The table below lists the band gaps of 17 crystals that contain selenium, calculated with HSE06 in VASP 6.6.1. The crystal structures used in these calculations had previously been relaxed with PBEsol. Whereas the other quantities were calculated, the mean atomic mass is fixed by the chemical formula.

```json
[
  {"crystal": "Ta2TeSe2", "structure": "Pm", "band gap (eV)": 0.00, "mean atomic mass (u)": 129.49},
  {"crystal": "MnCd2Te2Se", "structure": "Imm2", "band gap (eV)": 1.44, "mean atomic mass (u)": 102.32},
  {"crystal": "MgZnHg2Se4", "structure": "C2", "band gap (eV)": 1.24, "mean atomic mass (u)": 100.84},
  {"crystal": "Cd4Hg2Se3S3", "structure": "P3m1", "band gap (eV)": 0.83, "mean atomic mass (u)": 98.66},
  {"crystal": "Mg2Zn2TeSe3", "structure": "R3m", "band gap (eV)": 1.54, "mean atomic mass (u)": 67.99},
  {"crystal": "ZnSe", "structure": "wurtzite", "band gap (eV)": 2.55, "mean atomic mass (u)": 72.18},
  {"crystal": "GaInSeS", "structure": "R3m", "band gap (eV)": 0.00, "mean atomic mass (u)": 73.89},
  {"crystal": "ZnCd3SeS3", "structure": "P3m1", "band gap (eV)": 1.81, "mean atomic mass (u)": 72.22},
  {"crystal": "Zn3CdSe2S2", "structure": "Cmm2", "band gap (eV)": 2.44, "mean atomic mass (u)": 66.33},
  {"crystal": "Cd5Se2S3", "structure": "I-4m2", "band gap (eV)": 1.86, "mean atomic mass (u)": 81.62},
  {"crystal": "SrZrSeO2", "structure": "P4/mmm", "band gap (eV)": 3.25, "mean atomic mass (u)": 57.96},
  {"crystal": "ZnBeTeSe", "structure": "P3m1", "band gap (eV)": 2.40, "mean atomic mass (u)": 70.24},
  {"crystal": "Pb4SeS3", "structure": "P4/mmm", "band gap (eV)": 0.61, "mean atomic mass (u)": 125.49},
  {"crystal": "ZnPbSe2", "structure": "R-3m", "band gap (eV)": 0.00, "mean atomic mass (u)": 107.63},
  {"crystal": "Ta2Se3", "structure": "P2_1/m", "band gap (eV)": 0.00, "mean atomic mass (u)": 119.76},
  {"crystal": "Cd4TeSe2S", "structure": "P-42m", "band gap (eV)": 1.50, "mean atomic mass (u)": 95.91},
  {"crystal": "Cr2CuSe4", "structure": "spinel", "band gap (eV)": 0.00, "mean atomic mass (u)": 69.06}
]
```

The band gap and the mean atomic mass tend to move in opposite directions: crystals with a larger band gap mostly show a lower mean atomic mass. MnCd2Te2Se departs from this tendency: its band gap is larger than that of Cr2CuSe4 (1.44 eV against 0.00 eV), yet its mean atomic mass is higher (102.32 u against 69.06 u).